Here are the band gaps I calculated for 13 crystals that contain aluminium, using r2SCAN0 as implemented in VASP 6.6.1. The crystal structures themselves had been relaxed beforehand with PBEsol. I included the mean atomic mass, though it comes from the formula alone and not from the calculations.

```
crystal      structure  mean atomic mass (u)  band gap (eV)
YAlN2             C2/m                 35.98          2.988
ScAl2InO6           R3                 30.97          6.390
Sc4AlGa3O12         R3                 30.40          7.058
AlInSbAs          Ima2                 84.62          1.647
GaAl3N4             Cm                 25.84          5.973
GaAlAs2           P3m1                 61.64          2.503
TaAlO4            Cmmm                 45.32          4.511
Sc2AlBiO6        P-6m2                 42.19          3.738
Sc2AlGaO6           Cm                 28.26          6.910
Sc3Al2InN6        C2/m                 32.31          3.531
GaAl3N4          P-43m                 25.84          5.757
AlInAs2          P-4m2                 72.91          2.461
Al4Sb3P           Amm2                 63.02          1.968
```

The band gap ranges from 1.647 eV for AlInSbAs up to 7.058 eV for Sc4AlGa3O12. The mean atomic mass tends to move opposite to the band gap, in the sense that crystals whose band gap is larger mostly have a lower mean atomic mass. An example that does not follow the pattern is Sc4AlGa3O12, whose band gap of 7.058 eV exceeds the 5.973 eV of GaAl3N4 (Cm), while the mean atomic mass of Sc4AlGa3O12 (30.40 u) is higher than that of GaAl3N4 (Cm) (25.84 u). Averaged over the 3 crystals that contain arsenic, the band gap is 2.204 eV, compared with 4.882 eV for the rest.